**Calculated Poisson's ratio, transverse speed of sound and elastic constant C13 of crystals that contain silicon**

Calculations with MACE-MPA-0 in MACE yielded the Poisson's ratio, transverse speed of sound and elastic constant C13 of 18 crystals that contain silicon, which are listed below.

| crystal | structure | Poisson's ratio | transverse speed of sound (km/s) | C13 (GPa) |
|---|---|---|---|---|
| Pt3Ir5Si4 | P3m1 | 0.353 | 2.0 | 182 |
| Hf3Co3Si2Ge | P-6 | 0.288 | 3.0 | 148 |
| SiO2 | P3_121 | 0.067 | 4.1 | 12 |
| CaScSi | P4/nmm | 0.236 | 3.4 | 33 |
| Ni8Si7Ge | R3 | 0.349 | 3.0 | 141 |
| ZnIn2SiO6 | P-6m2 | 0.337 | 2.3 | 60 |
| HfSi4C5 | I-4 | 0.310 | 4.0 | 158 |
| Hf5Si4N | R-3m | 0.348 | 2.2 | 127 |
| NbWSi4 | I4_1/amd | 0.230 | 4.6 | 135 |
| Si7GeSnC7 | P3m1 | 0.273 | 4.6 | 97 |
| Co3PtSi4 | R3 | 0.345 | 3.0 | 167 |
| Ru4Si3Sn | R3 | 0.263 | 3.2 | 85 |
| Si2PbN4 | I-42d | 0.327 | 3.0 | 123 |
| Mg4SiSn3N8 | P3m1 | 0.301 | 3.6 | 81 |
| ScNbSi2O8 | I-4m2 | 0.310 | 4.6 | 141 |
| Y2Si3N4O3 | P-42_1m | 0.266 | 4.7 | 91 |
| TiV2Si2C5 | R3m | 0.328 | 4.5 | 149 |
| YMn6Si4Ge2 | P6/mmm | 0.220 | 3.6 | 53 |

There is a tendency for the elastic constant C13 to increase along with the Poisson's ratio: crystals with a higher Poisson's ratio mostly have a higher elastic constant C13. Not all crystals follow this pattern. The Poisson's ratio is higher for ZnIn2SiO6 (0.337) than for NbWSi4 (0.230), whereas the elastic constant C13 of ZnIn2SiO6 (60 GPa) is lower than that of NbWSi4 (135 GPa). The trend is also broken by Hf5Si4N relative to HfSi4C5: despite a higher Poisson's ratio (0.348 versus 0.310), Hf5Si4N shows an elastic constant C13 of 127 GPa, which is lower than the 158 GPa of HfSi4C5. Among the crystals considered, Pt3Ir5Si4 has the highest elastic constant C13 (182 GPa) and SiO2 the lowest (12 GPa).